The table lists the mean nearest-neighbour distance, work function and surface energy of 9 films with (010) faces, all calculated with LDA in SIESTA 5.4.2.

| crystal | crystal structure | film | mean nearest-neighbour distance (Å) | work function (eV) | surface energy (J/m²) |
|---|---|---|---|---|---|
| VNi2(010) | Immm | 5.3 Å | 2.4318 | 4.44 | 3.75 |
| TiNbMo2(010) | Imm2 | 8.8 Å | 2.6088 | 4.27 | 2.88 |
| NiPtSi2(010) | Pmc2_1 | 5.9 Å | 2.2929 | 4.83 | 2.59 |
| Hf4ZnSn(010) | C2/m | 3.6 Å | 2.7942 | 3.39 | 2.19 |
| TiAl2(010) | Cmmm | 18.1 Å | 2.6852 | 4.21 | 1.92 |
| NiPtGe2(010) | P2_1/m | 7.2 Å | 2.3558 | 4.80 | 1.81 |
| PdSi(010) | Pnma | 3.5 Å | 2.3220 | 4.71 | 1.80 |
| Ga(010) | Cmce | 3.8 Å | 2.6157 | 4.21 | 0.86 |
| InSe(010) | Pnnm | 11.1 Å | 2.7358 | 4.45 | 0.65 |

Crystals with a larger mean nearest-neighbour distance mostly have a smaller work function. Compare InSe(010) with TiNbMo2(010): a larger mean nearest-neighbour distance for InSe(010) (2.7358 Å against 2.6088 Å) comes with a larger work function (4.45 eV against 4.27 eV). A mean work function of 4.69 eV holds for the 3 crystals that contain nickel, against 4.21 eV for the rest. The work function ranges from 3.39 eV for Hf4ZnSn(010) to 4.83 eV for NiPtSi2(010).